## Calculated outward shift of the neighbours and defect formation energy, aluminium vacancies

The table below lists the outward shift of the neighbours and defect formation energy of 10 aluminium vacancies, all calculated with SevenNet-0 in SevenNet.

| crystal | crystal structure | defect | mean outward shift of neighbours (Å) | defect formation energy (eV) |
|---|---|---|---|---|
| AlAg | P4/mmm | Al vacancy (next to 4 Ag and 8 Al), cell of 23 atoms | -0.024 | 0.4 |
| Al2SbAs | P-4m2 | Al vacancy, cell of 31 atoms | -0.222 | 1.4 |
| Al3Ru2 | I4/mmm | Al vacancy (next to 9 Al and 5 Ru), cell of 24 atoms | -0.049 | 2.6 |
| AlGaIn2N4 | P3m1 | Al vacancy, cell of 31 atoms | 0.318 | 8.3 |
| AlN | – | Al vacancy, sheet, cell of 31 atoms | 0.013 | 8.7 |
| TaAlN2O | Cc | Al vacancy, cell of 39 atoms | 0.139 | 9.5 |
| Al3GaO6 | R3 | Al vacancy (site 2 of 3), cell of 39 atoms | 0.174 | 11.4 |
| LiAl5O8 | Pmna | Al vacancy (site 3 of 3), cell of 27 atoms | 0.200 | 11.5 |
| MgAl2O4 | spinel | Al vacancy, cell of 27 atoms | 0.225 | 11.7 |
| Al2O3 | C2/m | Al vacancy (6-fold site), cell of 29 atoms | 0.262 | 12.1 |

In most cases, a crystal with a higher defect formation energy also showed a larger outward shift of the neighbours. The Al vacancy in Al3GaO6 and the Al vacancy in AlGaIn2N4 were one exception. Although the Al vacancy in Al3GaO6 had the higher defect formation energy (11.4 eV, against 8.3 eV for the Al vacancy in AlGaIn2N4), its outward shift of the neighbours of 0.174 Å was smaller than the 0.318 Å of the Al vacancy in AlGaIn2N4. The Al vacancy in Al2O3 came out with the highest defect formation energy (12.1 eV), while the Al vacancy in AlAg had the lowest defect formation energy (0.4 eV).

The defect energies were calculated for neutral defects, with atoms exchanged with the pure elements.